### Crystals of space group C2/m: mean nearest-neighbour distance, density and band gap

The 9 crystals of space group C2/m in the table below are compared by their mean nearest-neighbour distance, density and band gap. Every entry is a calculated value, obtained with AM05 as implemented in SIESTA.

| crystal | mean nearest-neighbour distance (Å) | density (g/cm³) | band gap (eV) |
|---|---|---|---|
| BaLa2Cl8 | 2.92 | 3.89 | 3.82 |
| InAuSb2 | 2.84 | 9.42 | 0.00 |
| W5Te8 | 2.70 | 10.58 | 0.00 |
| Ru2Mo | 2.62 | 11.81 | 0.00 |
| TiTlPSe5 | 2.41 | 4.89 | 0.80 |
| Hf3CN2 | 2.25 | 13.64 | 0.00 |
| LaNbPb2O6 | 2.14 | 7.95 | 1.91 |
| AgBiO2 | 2.10 | 7.83 | 0.95 |
| YSc2Cu3O6 | 1.91 | 4.79 | 2.45 |

A larger band gap usually goes along with a lower density, although the pattern is not strict. The trend fails for LaNbPb2O6 against TiTlPSe5: LaNbPb2O6 leads in band gap (1.91 eV against 0.80 eV), but its density is higher (7.95 g/cm³ against 4.89 g/cm³).

Measured band gaps are usually larger than those obtained with AM05.